## Mean nearest-neighbour distance and formation energy for a set of crystals that contain tin

For 9 crystals that contain tin, the mean nearest-neighbour distance and formation energy were calculated with PBEsol using ABINIT 10.8.3, and the results are collected in the following table. Unlike the other columns, the mean atomic mass is not calculated but follows directly from the formula.

```
crystal           structure  mean nearest-neighbour distance (Å)  mean atomic mass (u)  formation energy (eV/atom)
GeSnO4               I4_1md                               1.9126                    43                     -1.6749
SnO2                   Pbcn                               2.0384                    50                     -1.6873
MgSnO2                P-6m2                               2.2414                    44                     -1.5247
RbSnF3     cubic perovskite                               2.5313                    52                     -2.4120
SiSn               wurtzite                               2.5935                    73                      0.1545
HfNiSn         half-Heusler                               2.6158                   119                     -0.6919
MgInAu2Sn             P-6m2                               2.7557                   130                     -0.3494
CsSnBrCl2            P4/mmm                               3.0197                    80                     -1.4523
In2Sn          antifluorite                               3.0802                   116                      0.0573
```

On the whole, a larger mean nearest-neighbour distance goes with a higher formation energy in this table. CsSnBrCl2 and SiSn run against this tendency: the mean nearest-neighbour distance of CsSnBrCl2 is larger (3.0197 Å against 2.5935 Å), yet its formation energy is lower (-1.4523 eV/atom against 0.1545 eV/atom).